# Computed distance to the site's neighbours and maximum gap near the Fermi level for a set of point defects in crystals that contain nitrogen

Here we look at 13 point defects in crystals that contain nitrogen. For each of them the table gives the distance to the site's neighbours and maximum gap near the Fermi level, calculated with PBEsol in Quantum ESPRESSO 7.5.

```json
[
  {"crystal": "LiZnN", "crystal structure": "half-Heusler", "defect": "Mg-doped, cell of 48 atoms", "mean distance to neighbours (Å)": 2.101, "max. gap near the Fermi level (eV)": 0.539},
  {"crystal": "Y2Sc2InN5", "crystal structure": "R-3m", "defect": "6.67% Se", "mean distance to neighbours (Å)": 2.556, "max. gap near the Fermi level (eV)": 0.575},
  {"crystal": "Sr2NCl", "crystal structure": "R-3m", "defect": "C-doped, +1% biaxial strain in the (0001) plane, cell of 28 atoms", "mean distance to neighbours (Å)": 2.679, "max. gap near the Fermi level (eV)": 0.838},
  {"crystal": "Sc4InN5", "crystal structure": "I4/m", "defect": "Sn-doped, cell of 40 atoms", "mean distance to neighbours (Å)": 2.237, "max. gap near the Fermi level (eV)": 0.847},
  {"crystal": "Sc3In2N5", "crystal structure": "C2/m", "defect": "Ca-doped, cell of 30 atoms", "mean distance to neighbours (Å)": 2.365, "max. gap near the Fermi level (eV)": 1.501},
  {"crystal": "Ge3N4", "crystal structure": "Fd-3m", "defect": "O-doped, cell of 28 atoms", "mean distance to neighbours (Å)": 2.066, "max. gap near the Fermi level (eV)": 1.660},
  {"crystal": "ScAl7N8", "crystal structure": "Cm", "defect": "14.3% Hg", "mean distance to neighbours (Å)": 2.226, "max. gap near the Fermi level (eV)": 1.948},
  {"crystal": "Ga3AlN4", "crystal structure": "P-43m", "defect": "Mg-doped, cell of 32 atoms", "mean distance to neighbours (Å)": 2.040, "max. gap near the Fermi level (eV)": 2.201},
  {"crystal": "Si3Ge3N8", "crystal structure": "P-6", "defect": "12.5% O", "mean distance to neighbours (Å)": 1.936, "max. gap near the Fermi level (eV)": 2.248},
  {"crystal": "GaAlN2", "crystal structure": "P3m1", "defect": "Ge-doped, cell of 32 atoms", "mean distance to neighbours (Å)": 1.927, "max. gap near the Fermi level (eV)": 2.390},
  {"crystal": "Ge2SiN4", "crystal structure": "I-42d", "defect": "Ga-doped, cell of 28 atoms", "mean distance to neighbours (Å)": 1.910, "max. gap near the Fermi level (eV)": 2.448},
  {"crystal": "HfZnAl4N6", "crystal structure": "Cm", "defect": "5.56% O", "mean distance to neighbours (Å)": 2.139, "max. gap near the Fermi level (eV)": 2.961},
  {"crystal": "AlB2N3", "crystal structure": "P3m1", "defect": "6.25% Si", "mean distance to neighbours (Å)": 1.752, "max. gap near the Fermi level (eV)": 3.103}
]
```

Crystals with a larger maximum gap near the Fermi level tend to have a smaller distance to the site's neighbours. The tendency is not without exceptions. Compare Ca-doped Sc3In2N5 with Mg-doped LiZnN: the maximum gap near the Fermi level of Ca-doped Sc3In2N5, 1.501 eV, is larger than the 0.539 eV of Mg-doped LiZnN, and yet the distance to the site's neighbours of Ca-doped Sc3In2N5, 2.365 Å, is larger than that of Mg-doped LiZnN, 2.101 Å. On average, the distance to the site's neighbours is 2.386 Å for the 3 crystals that contain indium and 2.078 Å for the rest.